# On the net spin moment per atom and band gap of crystals of space group R-3

The following table holds calculated net spin moment per atom and band gap for 9 crystals of space group R-3. The calculations used HSE06 and were run in VASP 6.6.1. The structures entering these calculations are those obtained earlier by relaxation with PBE. The mean atomic mass is not a result of the calculations but follows directly from the formula.

\begin{tabular}{lrrr}
\hline
crystal & mean atomic mass (u) & net moment per atom (μB) & band gap (eV) \\
\hline
Cr2Te3 & 97.36 & 1.21 & 0.0 \\
V2Te3 & 96.94 & 0.84 & 0.0 \\
VCrTe3 & 97.15 & 1.01 & 0.0 \\
CaLi3MnAs3 & 42.58 & 0.00 & 0.2 \\
MnNiO3 & 32.33 & 1.00 & 2.5 \\
CaLi3MnN3 & 19.73 & 0.00 & 2.7 \\
Li3CuF6 & 19.84 & 0.20 & 3.6 \\
HfMnO3 & 56.29 & 0.00 & 4.8 \\
LiMnF3 & 23.77 & 1.00 & 5.2 \\
\hline
\end{tabular}

In most cases, where the mean atomic mass is higher, the band gap is smaller. HfMnO3 and MnNiO3 depart from this pattern. The mean atomic mass is higher for HfMnO3 (56.29 u) than for MnNiO3 (32.33 u), yet the band gap of HfMnO3, at 4.8 eV, is larger than the 2.5 eV found for MnNiO3. The 3 crystals that contain tellurium have a mean band gap of 0.0 eV, the others one of 3.2 eV.